**Results for crystals that contain indium: density, elastic constant C33, elastic constant C11 and maximum zone-centre phonon frequency without LO shift**

In the table that follows, 12 crystals that contain indium are listed together with their density, elastic constant C33, elastic constant C11 and maximum zone-centre phonon frequency without LO shift. These values were not measured but calculated, with CHGNet 0.3.0 in the chgnet package. Not all of these crystals were necessarily possible to make. The calculations did not decide this, and some existed only on paper.

| crystal | density (g/cm³) | C33 (GPa) | C11 (GPa) | max. phonon at Γ, no LO shift (cm⁻¹) |
|---|---|---|---|---|
| GaInSb2 (P3m1) | 5.4 | 53.55 | 42 | 142.6 |
| TaInAg2O5 (P4mm) | 7.2 | 81.10 | 55 | 819.2 |
| InAgMo2O8 (I-4) | 5.8 | 65.85 | 112 | 795.3 |
| TaInO3 (R32) | 7.5 | 161.22 | 122 | 616.8 |
| CrIn6O12 (R-3) | 6.6 | 161.57 | 132 | 550.3 |
| VInO3 (R3c) | 6.0 | 157.73 | 137 | 555.3 |
| InAgO3 (R3m) | 6.7 | 183.36 | 140 | 528.4 |
| In2MoO6 (P4_2/mnm) | 6.1 | 255.19 | 150 | 757.2 |
| InAg2SbO5 (P4mm) | 6.5 | 100.62 | 163 | 747.1 |
| InFe2BiO6 (R3) | 7.2 | 116.29 | 181 | 544.3 |
| MnIn2FeO6 (P-6m2) | 5.9 | 196.27 | 201 | 521.1 |
| InNi2AsO6 (R3) | 6.2 | 185.77 | 211 | 594.1 |

Crystals with a higher elastic constant C33 tended to have a higher elastic constant C11 as well. An exception was found in CrIn6O12 and InAg2SbO5. Although the elastic constant C33 was higher for CrIn6O12 (161.57 GPa) than for InAg2SbO5 (100.62 GPa), the elastic constant C11 of CrIn6O12 was lower: 132 GPa against 163 GPa. The elastic constant C33 ranged from 53.55 GPa for GaInSb2 to 255.19 GPa for In2MoO6.